Calculated maximum gap near the Fermi level and maximum atomic spin moment for 8 point defects in crystals that contain fluorine. Method PBE, program SIESTA. Structures relaxed beforehand with PBEsol.

```
crystal	crystal structure	defect	max. gap near the Fermi level (eV)	max. spin moment of an atom (μB)
Rb2MgF4	I4/mmm	Na-doped, cell of 35 atoms	6.5	0.1
CaHfO2F2	R3m	Ca vacancy, cell of 23 atoms	4.5	0.4
CaF2	I4/mmm	H interstitial, +1.5% biaxial strain in the (001) plane, cell of 25 atoms	3.3	0.6
LiF	rock salt	S-doped, cell of 32 atoms	6.3	0.7
LuYO2F2	R3m	Se-doped, cell of 24 atoms	4.4	0.7
Zr3PbO4F6	Fm-3m	Zr vacancy, cell of 27 atoms	2.7	0.8
MgFeF4	Cmmm	Mg vacancy, cell of 23 atoms	1.0	4.0
MnF2	P4_2/mnm	Cr-doped, cell of 24 atoms	0.8	4.6
```

The largest maximum gap near the Fermi level belongs to Na-doped Rb2MgF4 (6.5 eV) and the smallest to Cr-doped MnF2 (0.8 eV). Crystals with a larger maximum atomic spin moment mostly have a smaller maximum gap near the Fermi level. Exception: S-doped LiF has the larger maximum atomic spin moment (0.7 μB vs 0.6 μB for the H interstitial in CaF2), but its maximum gap near the Fermi level is larger (6.3 eV vs 3.3 eV).